We calculated the electron affinity, minimum direct gap and ionisation energy of 11 films with (11-20) faces with HSE06@PBE. The runs were done in GPAW. The table below collects the results. Before computing these properties, we relaxed each structure with PBEsol.

| crystal | crystal structure | film | electron affinity (eV) | minimum direct gap (eV) | ionisation energy (eV) |
|---|---|---|---|---|---|
| BaCa2S3(11-20) | P-3m1 | 4.1 Å | 1.6 | 3.73 | 5.333 |
| MgO(11-20) | P6_3/mmc | 10.5 Å | 1.9 | 4.63 | 6.562 |
| BaZrS3(11-20) | P3m1 | 4.5 Å | 2.2 | 3.86 | 6.053 |
| Zn2TeSe(11-20) | P3m1 | 4.1 Å | 2.8 | 3.61 | 6.374 |
| Si5Ge(11-20) | P3m1 | 5.8 Å, H-capped | 3.1 | 2.15 | 5.214 |
| Si3Sn(11-20) | R3m | 6.0 Å, H-capped | 3.1 | 2.08 | 5.164 |
| MgCdS2(11-20) | P3m1 | 6.1 Å | 3.3 | 3.57 | 6.887 |
| MgZnO2(11-20) | R3m | 9.7 Å | 3.4 | 3.73 | 7.013 |
| Ga3AlN4(11-20) | P3m1 | 4.7 Å | 3.7 | 2.67 | 6.375 |
| In2AsP(11-20) | R3m | 8.5 Å | 3.7 | 1.65 | 5.385 |
| In3AsP2(11-20) | P3m1 | 6.3 Å | 4.4 | 1.44 | 5.476 |

- We observe an inverse trend between the minimum direct gap and the electron affinity. Exceptions may occur.
- An exception appears for MgZnO2(11-20) and Si5Ge(11-20). Their minimum direct gaps are 3.73 eV and 2.15 eV, so the minimum direct gap of MgZnO2(11-20) is larger. Their electron affinities are 3.4 eV and 3.1 eV, so the electron affinity of MgZnO2(11-20) is larger.
- The mean minimum direct gap is 3.98 eV over the 3 crystals that contain magnesium. It is 2.65 eV over the remaining crystals.